## Minimum direct gaps of crystals that contain lanthanum

Listed are 12 crystals that contain lanthanum with their minimum direct gaps, as calculated with mBJ in VASP 6.6.1. The calculations use structures relaxed with r2SCAN. Unlike the other columns, the mean atomic mass comes from the formula alone.

| crystal | structure | mean atomic mass (u) | minimum direct gap (eV) |
|---|---|---|---|
| LaHfNO2 | I2_12_12_1 | 73 | 3.104 |
| La2Lu2N3F3 | Pm | 73 | 2.977 |
| LaBiO4 | C2/c | 69 | 2.289 |
| LaSn2BiO6 | R-3 | 68 | 1.912 |
| La2LuInO6 | R3 | 66 | 4.770 |
| LaTa2AlO8 | C2 | 55 | 4.903 |
| LaLuAl2O6 | P-3m1 | 46 | 4.781 |
| LaLuAl2O6 | P2_1/c | 46 | 3.688 |
| LaLuAl2O6 | I-42m | 46 | 4.987 |
| La2ScAlO6 | P4/mmm | 45 | 3.429 |
| LaAlO3 | R3m | 43 | 4.960 |
| LaYAl2O6 | R32 | 38 | 5.082 |

The minimum direct gap is largest for LaYAl2O6, at 5.082 eV, and smallest for LaSn2BiO6, at 1.912 eV. Where the mean atomic mass is higher, the minimum direct gap is mostly smaller. LaTa2AlO8 departs from this. Its mean atomic mass is higher than that of La2ScAlO6 (55 u against 45 u), yet its minimum direct gap is larger (4.903 eV against 3.429 eV). Averaged over the 7 crystals that contain aluminium, the minimum direct gap is 4.547 eV. For the rest it is 3.010 eV.